This table collects calculated work function and density of states near the Fermi level for 13 films that contain tungsten, obtained with rev-vdW-DF2 in CP2K. Before these calculations, the structures were relaxed with a different method, r2SCAN.

```
crystal          crystal structure    film  work function (eV)  DOS within 0.2 eV of the Fermi level (states/eV per atom)
Ir3W(0001)                P6_3/mmc   8.8 Å                 5.6                                                        0.7
RhW(100)                      Pmma   6.6 Å                 5.3                                                        1.0
TaW(010)                      P2/m   6.8 Å                 5.0                                                        0.9
Ta5RuW4(110)                P4/mmm   4.5 Å                 4.9                                                        1.3
TaWN2(11-20)                 P-6m2   7.2 Å                 4.8                                                        0.4
W2MoSi4Ge2(100)               Fmm2   9.2 Å                 4.6                                                        0.6
WMoN2(11-20)                 P-6m2   4.3 Å                 4.6                                                        0.6
TaW3Si8(001)                  C2/m  11.9 Å                 4.5                                                        0.4
WMo2C3(010)                     Cm   8.7 Å                 4.5                                                        0.4
WMo5(100)                     C2/m   3.8 Å                 4.4                                                        1.3
TaWMo(100)                    Fmm2   6.4 Å                 4.2                                                        1.4
Ta5W4Mo(101)                P4/mmm  12.6 Å                 4.2                                                        0.7
TiW(100)                      Cmmm  11.0 Å                 3.8                                                        1.3
```

The work function of Ir3W(0001), 5.6 eV, is the largest value in the table, and that of TiW(100), 3.8 eV, is the smallest. Comparing the work function with the density of states near the Fermi level across the table reveals no clear pattern. Grouping the crystals shows that the 6 which contain molybdenum reach a mean work function of 4.4 eV, against 4.8 eV for the others.